The density and volume per atom given here for 12 crystals that contain barium were obtained by calculation, using PET-OMat-S as implemented in UPET. Unlike the other columns, the mean atomic mass was not calculated but taken from the formula of each crystal.

```
crystal        structure  density (g/cm³)  mean atomic mass (u)  volume per atom (Å³)
Cs2Ba3Sr3            R3m            2.906                117.58                67.192
BaSrSi      half-Heusler            3.489                 84.35                40.142
BaPI                  Cc            4.391                 98.40                37.208
BaLiAs             P-6m2            4.391                 73.06                27.633
BaSrZr2S6          P-6m2            3.930                 59.98                25.344
BaZnO2            P3_121            5.547                 58.68                17.567
Ba2WMoO8             I-4            5.378                 56.87                17.559
Ba2TaSnO6         P4/mmm            7.423                 67.03                14.995
Ba2TiSnO6         P4/mmm            6.411                 53.72                13.914
Ba2MgIrO6          Fm-3m            7.137                 58.72                13.662
BaCoO3          P6_3/mmc            5.955                 48.85                13.623
BaCaRe2H18         P-3m1            4.521                 25.82                 9.481
```

Looking at the volume per atom and the mean atomic mass side by side, the two tend to rise together. Not every pair follows the trend. BaZnO2, whose volume per atom is larger than that of Ba2TaSnO6 (17.567 Å³ versus 14.995 Å³), has a mean atomic mass of 58.68 u, which is lower than the 67.03 u found for Ba2TaSnO6.